Crystals of space group I4/mmm: computed mean nearest-neighbour distance, elastic constant C33 and elastic constant C12

This table holds 6 crystals of space group I4/mmm. Its columns give the mean nearest-neighbour distance, elastic constant C33 and elastic constant C12. All values came from PBEsol calculations in SIESTA.

<table>
<tr><th>crystal</th><th>mean nearest-neighbour distance (Å)</th><th>C33 (GPa)</th><th>C12 (GPa)</th></tr>
<tr><td>TiAl3</td><td>2.704</td><td>231.1</td><td>88.05</td></tr>
<tr><td>La2P</td><td>3.077</td><td>132.1</td><td>39.78</td></tr>
<tr><td>CaAl2</td><td>2.917</td><td>72.6</td><td>28.64</td></tr>
<tr><td>K2ZnH4</td><td>2.093</td><td>44.8</td><td>17.77</td></tr>
<tr><td>Na4LiH5</td><td>2.236</td><td>50.8</td><td>7.78</td></tr>
<tr><td>K2CaH4</td><td>2.340</td><td>41.6</td><td>6.57</td></tr>
</table>

Of all the crystals, La2P reached the largest mean nearest-neighbour distance: 3.077 Å. K2ZnH4 had the smallest mean nearest-neighbour distance: 2.093 Å. We saw a tendency in the table. Where the elastic constant C33 was higher, the mean nearest-neighbour distance was mostly larger too. An exception appeared with TiAl3. Its elastic constant C33 of 231.1 GPa exceeded the 132.1 GPa of La2P. Its mean nearest-neighbour distance of 2.704 Å was nonetheless smaller than that of La2P, which was 3.077 Å.